For 7 crystals that contain germanium, the density, formation energy and minimum optical phonon frequency listed here were calculated with PBEsol, using the unnamed plane-wave code. Mean atomic masses are taken from the formula rather than from the calculations.

```
crystal	structure	density (g/cm³)	mean atomic mass (u)	formation energy (eV/atom)	min. optical phonon at Γ (cm⁻¹)
Ir5Si3Ge2	P4/mmm	14.5	119	-0.27	-37
Ni4Si3Ge	R3	7.1	49	-0.42	107
SiGe2SnO8	Cmm2	6.0	35	-1.94	144
GaInGe	P6_3/mmc	6.5	86	0.14	-87
LiScGe	P6_3mc	4.1	42	-0.68	53
GeSnO4	P-42_1m	6.6	43	-1.71	118
SiGe3	P-3m1	4.6	61	0.02	52
```

Where the minimum optical phonon frequency is higher, the formation energy is usually lower. An exception appears with Ni4Si3Ge and LiScGe. Although Ni4Si3Ge has the higher minimum optical phonon frequency (107 cm⁻¹ against 53 cm⁻¹), its formation energy of -0.42 eV/atom is higher than the -0.68 eV/atom of LiScGe. The minimum optical phonon frequency ranges from -87 cm⁻¹ for GaInGe to 144 cm⁻¹ for SiGe2SnO8.

By convention, an imaginary phonon frequency is reported here as a negative number. Any such entry in the table means that the structure, as given, is not stable.